### Calculated density, transverse speed of sound and mean nearest-neighbour distance for crystals that contain yttrium

We now look at 7 crystals that contain yttrium. Their density, transverse speed of sound and mean nearest-neighbour distance, as given below, come from PBEsol calculations carried out in VASP.

| crystal | structure | density (g/cm³) | transverse speed of sound (km/s) | mean nearest-neighbour distance (Å) |
|---|---|---|---|---|
| YScAg2 | P4/mmm | 6.85 | 2.08 | 3.0197 |
| YRuBi | half-Heusler | 9.33 | 1.98 | 2.8468 |
| YGe | Cmcm | 6.10 | 3.11 | 2.7944 |
| Na3LuY2S6 | C2/m | 3.90 | 2.90 | 2.7338 |
| YIn5N6 | P-3m1 | 8.04 | 3.50 | 2.3409 |
| YScInN3 | C2/m | 6.32 | 4.15 | 2.2689 |
| YGa3N4 | P-43m | 5.72 | 3.13 | 2.0082 |

YScInN3 has the highest transverse speed of sound of the table, 4.15 km/s. At the other end is YRuBi, with 1.98 km/s. There is a general tendency for the transverse speed of sound to be lower in crystals whose mean nearest-neighbour distance is larger. Not every pair follows this. Although YScAg2 has a larger mean nearest-neighbour distance than YRuBi (3.0197 Å against 2.8468 Å), its transverse speed of sound is higher (2.08 km/s against 1.98 km/s). The 3 crystals that contain nitrogen have a mean transverse speed of sound of 3.59 km/s, while the others have a mean of 2.52 km/s.